We look at the density of states near the Fermi level, defect formation energy and maximum shift of a host atom of 7 point defects in crystals that contain oxygen. The numbers are calculated, not measured. The method is PBE, and the program is VASP 6.6.1.

\begin{tabular}{lrrrrr}
\hline
crystal & crystal structure & defect & DOS within 0.4 eV of the Fermi level (states/eV per atom) & defect formation energy (eV) & max. shift of a host atom (Å) \\
\hline
Cu2SeO & P-4m2 & Se interstitial, cell of 33 atoms & 0.434 & 1.3 & 1.6 \\
Ir2RuWO8 & Cmmm & O vacancy (next to 1 Ir, 1 Ru and 1 W), cell of 23 atoms & 0.353 & 3.4 & 0.5 \\
Ag5Pb2O6 & P-31m & O vacancy, cell of 25 atoms & 0.176 & 1.8 & 0.4 \\
CaPt3O4 & Pm-3n & O vacancy, cell of 31 atoms & 0.303 & 2.6 & 0.3 \\
TiRuO4 & P-42\_1m & Ru vacancy, cell of 23 atoms & 0.523 & 4.0 & 0.2 \\
Ir3WO8 & Cmmm & O vacancy (site 3 of 3), cell of 23 atoms & 0.457 & 3.9 & 0.1 \\
TiVO4 & Cmmm & Ti-on-V antisite, +1\% biaxial strain in the (001) plane, cell of 24 atoms & 0.333 & -2.1 & 0.0 \\
\hline
\end{tabular}

Compare the maximum shift of a host atom with the density of states near the Fermi level. No clear pattern connects the two in this table. The Se interstitial in Cu2SeO has the largest maximum shift of a host atom here, 1.6 Å. The Ti-on-V antisite in TiVO4 has the smallest, 0.0 Å. The defect energies use the pure elements as the source and sink of atoms. The defects themselves are neutral.